Films that contain copper compared by work function, mean nearest-neighbour distance and density of states near the Fermi level

Below are the work function, mean nearest-neighbour distance and density of states near the Fermi level of 7 films that contain copper. They come from LDA calculations in CP2K 2026.2.

```json
[
  {"crystal": "Al3CoCu(11-20)", "crystal structure": "P3m1", "film": "4.0 Å", "work function (eV)": 4.580, "mean nearest-neighbour distance (Å)": 2.3679, "DOS within 0.2 eV of the Fermi level (states/eV per atom)": 0.763},
  {"crystal": "TiCu(001)", "crystal structure": "P4/nmm", "film": "5.8 Å", "work function (eV)": 3.971, "mean nearest-neighbour distance (Å)": 2.5295, "DOS within 0.2 eV of the Fermi level (states/eV per atom)": 2.201},
  {"crystal": "AlCu(11-20)", "crystal structure": "R-3m", "film": "6.9 Å", "work function (eV)": 4.542, "mean nearest-neighbour distance (Å)": 2.4994, "DOS within 0.2 eV of the Fermi level (states/eV per atom)": 0.366},
  {"crystal": "CuSe2(001)", "crystal structure": "Pa-3", "film": "6.0 Å", "work function (eV)": 5.337, "mean nearest-neighbour distance (Å)": 2.4101, "DOS within 0.2 eV of the Fermi level (states/eV per atom)": 0.832},
  {"crystal": "YCu(110)", "crystal structure": "–", "film": "7 Å, Y at the surface", "work function (eV)": 3.442, "mean nearest-neighbour distance (Å)": 2.8255, "DOS within 0.2 eV of the Fermi level (states/eV per atom)": 0.883},
  {"crystal": "Al2Ni3Cu(110)", "crystal structure": "–", "film": "12 Å, Cu at the surface", "work function (eV)": 4.987, "mean nearest-neighbour distance (Å)": 2.3750, "DOS within 0.2 eV of the Fermi level (states/eV per atom)": 0.516},
  {"crystal": "Cu2Sn3(0001)", "crystal structure": "P6_3/mmc", "film": "6.3 Å", "work function (eV)": 4.314, "mean nearest-neighbour distance (Å)": 2.6225, "DOS within 0.2 eV of the Fermi level (states/eV per atom)": 0.598}
]
```

The largest work function in the table belongs to CuSe2(001) (5.337 eV). The smallest work function belongs to YCu(110) (3.442 eV). The work function largely runs against the mean nearest-neighbour distance. Crystals with a larger mean nearest-neighbour distance mostly show a smaller work function. An exception is CuSe2(001). Its mean nearest-neighbour distance of 2.4101 Å is larger than the 2.3679 Å of Al3CoCu(11-20). Its work function of 5.337 eV is larger than the 4.580 eV of Al3CoCu(11-20).